# Table of minimum optical phonon frequency and transverse speed of sound for crystals of three elements

For 8 crystals of three elements I computed minimum optical phonon frequency and transverse speed of sound at the PET-OMat-S level in UPET. The table gives the values.

| crystal | min. optical phonon at Γ (cm⁻¹) | transverse speed of sound (km/s) |
|---|---|---|
| HfGeO4 (Cmmm) | 113 | 3.71 |
| TaNb2C3 (C2/m) | 121 | 3.68 |
| MnFe2Ni9 (Cmmm) | 106 | 3.29 |
| Al3CuIr (P3m1) | 130 | 3.20 |
| CoSiGe (half-Heusler) | 231 | 2.92 |
| Mn3Ga2Fe3 (C2/m) | 113 | 2.77 |
| ZrNbNi2 (Pm) | 135 | 2.42 |
| CaLi9Co2 (P6/mmm) | 29 | 2.31 |

The largest value of minimum optical phonon frequency in this set, 231 cm⁻¹, is that of CoSiGe. The smallest, 29 cm⁻¹, is that of CaLi9Co2. I see no clear relation between the minimum optical phonon frequency and the transverse speed of sound in this table.